## Crystals of space group R-3m: volume per atom, effective hole mass and minimum direct gap

The table lists the volume per atom, effective hole mass and minimum direct gap of 11 crystals of space group R-3m, calculated with PBE+D3(BJ) in CP2K.

| crystal | volume per atom (Å³) | hole mass (mₑ) | minimum direct gap (eV) |
|---|---|---|---|
| Sr2TeO | 25.64 | 0.4 | 1.08 |
| LiBiO2 | 13.51 | 1.1 | 1.34 |
| GaP | 20.41 | 0.2 | 1.19 |
| LiAsO2 | 10.58 | 1.0 | 1.57 |
| K4AsF | 29.28 | 1.4 | 0.70 |
| BP | 11.50 | 0.3 | 2.48 |
| Sr2SO | 21.71 | 0.6 | 2.82 |
| InP | 25.92 | 0.1 | 0.58 |
| LiSbO2 | 12.72 | 1.1 | 1.10 |
| Sr2SeO | 23.05 | 0.5 | 2.30 |
| NaSbTe2 | 30.86 | 0.5 | 0.99 |

The volume per atom is largest for NaSbTe2 and smallest for LiAsO2. The minimum direct gap mostly decreases as the volume per atom increases, so a larger volume per atom usually means a smaller minimum direct gap.

The tendency does not hold for Sr2SeO and LiSbO2. Although Sr2SeO has a larger volume per atom, 23.05 Å³ compared with 12.72 Å³, its minimum direct gap of 2.30 eV is larger than the 1.10 eV of LiSbO2. A mean volume per atom of 12.27 Å³ is found for the 3 crystals that contain lithium, while the other crystals average 23.55 Å³.